**Table of Young's modulus and mean nearest-neighbour distance for crystals that contain scandium**

Using UPET 0.3.1 and PET-OMat-S, the Young's modulus and mean nearest-neighbour distance were calculated for 9 crystals that contain scandium, as listed in the table below.

| crystal | Young's modulus (GPa) | mean nearest-neighbour distance (Å) |
|---|---|---|
| ScSb (P6_3/mmc) | 32.7 | 2.90 |
| ScZnCu (Cmcm) | 99.1 | 2.63 |
| ScCo2 (cubic Laves) | 128.8 | 2.58 |
| ScVSi2 (Pmc2_1) | 202.6 | 2.49 |
| Y2Sc3In3N8 (Pm) | 257.7 | 2.31 |
| Sc6GaInN8 (Immm) | 301.4 | 2.23 |
| ScTaB2 (Pmn2_1) | 374.5 | 2.14 |
| ScAlO3 (cubic perovskite) | 315.4 | 1.97 |
| ScAl4GaN6 (Cm) | 247.3 | 1.92 |

Looking at the mean nearest-neighbour distance, ScAl4GaN6 is at the low end of the table with 1.92 Å and ScSb at the high end with 2.90 Å. Crystals with a higher Young's modulus mostly have a smaller mean nearest-neighbour distance. It does not hold for Sc6GaInN8 and ScAl4GaN6. Here the crystal with the higher Young's modulus, Sc6GaInN8 (301.4 GPa against 247.3 GPa), is also the one whose mean nearest-neighbour distance is larger (2.23 Å against 1.92 Å).